### Crystals that contain nickel, computed volume per atom, Young's modulus, Debye temperature and longitudinal speed of sound

Below are volume per atom, Young's modulus, Debye temperature and longitudinal speed of sound of 9 crystals that contain nickel. The values come from SevenNet-l3i5 calculations run in SevenNet.

```
crystal,structure,volume per atom (Å³),Young's modulus (GPa),elastic Debye temperature (K),longitudinal speed of sound (km/s)
Fe2Ni5Pt,P4/mmm,11.76,183.35,374,5.1
Co3Ni2Ag,P-3m1,12.01,177.47,391,5.4
FeNi2Pt,R-3m,12.50,196.20,354,4.8
CoNi2AuSi4,Pm,13.34,102.49,313,5.3
NiPd,Imma,13.41,169.27,350,5.0
Al4NiRh2Ir,Pmm2,13.42,123.76,319,5.5
CoNiPt2,I-4m2,13.48,202.57,308,4.6
CoNiPt6,P4/mmm,14.65,212.96,284,4.3
Nb2CoNiSi2,R-3m,15.50,121.98,353,6.0
```

Young's modulus ranges from 102.49 GPa for CoNi2AuSi4 to 212.96 GPa for CoNiPt6. In most pairs of crystals, the one with the higher Young's modulus has the lower longitudinal speed of sound.

Al4NiRh2Ir and CoNi2AuSi4 break the pattern. Young's modulus: 123.76 GPa for Al4NiRh2Ir, 102.49 GPa for CoNi2AuSi4. Longitudinal speed of sound: 5.5 km/s for Al4NiRh2Ir, 5.3 km/s for CoNi2AuSi4, so the longitudinal speed of sound of Al4NiRh2Ir is higher. Averaged over the 4 crystals that contain platinum, Young's modulus is 198.77 GPa. Over the remaining crystals it is 138.99 GPa.